We run the unnamed code with r2SCAN on 11 mercury-doped crystals and report their calculated density of states near the Fermi level and distance to the site's neighbours in the table.

| crystal | crystal structure | defect | DOS within 0.4 eV of the Fermi level (states/eV per atom) | mean distance to neighbours (Å) |
|---|---|---|---|---|
| TaAl3 | I4/mmm | Hg-doped, cell of 36 atoms | 0.190 | 2.86 |
| Al5Mo | R-3c | Hg-doped, cell of 48 atoms | 0.220 | 2.84 |
| Al3Cu2 | P-3m1 | Hg-doped, +1.6% biaxial strain in the (0001) plane, cell of 45 atoms | 0.251 | 2.82 |
| Ag3Au | I4/mmm | Hg-doped, cell of 32 atoms | 0.256 | 2.94 |
| ThAl4C4 | I4/m | Hg-doped, cell of 27 atoms | 0.267 | 2.32 |
| In2Au | antifluorite | Hg-doped, cell of 24 atoms | 0.314 | 2.94 |
| Mg2AgPd | Cmmm | Hg-doped, +1.2% biaxial strain in the (110) plane, cell of 32 atoms | 0.325 | 3.08 |
| Ta2GaC | P6_3/mmc | Hg-doped, cell of 32 atoms | 0.349 | 3.00 |
| SrGa2Au2 | Cmme | Hg-doped, cell of 30 atoms | 0.411 | 2.84 |
| In | hcp | Hg-doped, cell of 36 atoms | 0.464 | 3.33 |
| Ga3AlAs4 | Pm-3m | Hg-doped, cell of 32 atoms | 0.489 | 2.80 |

At 3.33 Å, the distance to the site's neighbours of Hg-doped In exceeds that of every other crystal here, and at 2.32 Å, the distance to the site's neighbours of Hg-doped ThAl4C4 falls below all the rest. The density of states near the Fermi level does not follow the distance to the site's neighbours in any clear way here.

Despite a similar distance to the site's neighbours, 2.86 Å for Hg-doped TaAl3 and 2.84 Å for Hg-doped SrGa2Au2, the two differ clearly in the density of states near the Fermi level: 0.190 states/eV per atom against 0.411 states/eV per atom. Splitting the table, we find a mean distance to the site's neighbours of 2.73 Å for the 5 crystals that contain aluminium and of 3.02 Å for all others.